## Results of a calculation of ionisation energy and electron affinity for sheets that contain germanium

In a series of GPAW calculations with LDA, the ionisation energy and electron affinity were determined for 8 sheets that contain germanium, and the table summarizes the outcome. All calculations start from crystal structures that had been relaxed beforehand with PBE+D3(BJ).

| crystal | form | ionisation energy (eV) | electron affinity (eV) |
|---|---|---|---|
| GeSnS4 | 3 layers | 6.5 | 5.740 |
| GeSnSe2S2 | single layer | 6.0 | 5.887 |
| GeSn2Se6 | 2 layers | 5.8 | 5.600 |
| GeAsSe | 3 layers | 5.7 | 4.300 |
| GeSnSe4 | 2 layers | 5.7 | 5.653 |
| ScGeSbSe4 | parallel, Se over Se | 5.2 | 5.107 |
| GeP | 3 layers | 5.0 | 4.521 |
| ZrGeTe4 | 2 layers | 4.9 | 4.463 |

Of all the crystals listed, GeSnSe2S2 shows the largest electron affinity (5.887 eV) and GeAsSe the smallest (4.300 eV). On the whole, the ionisation energy is higher where the electron affinity is larger, even if not every pair of crystals follows this pattern. Not all crystals follow the trend, as GeP and GeAsSe show. The electron affinity is larger for GeP (4.521 eV versus 4.300 eV), but the ionisation energy of GeP, 5.0 eV, is lower than that of GeAsSe, 5.7 eV. If only the 4 crystals that contain tin are considered, the average electron affinity is 5.720 eV, whereas the other crystals give an average of 4.598 eV.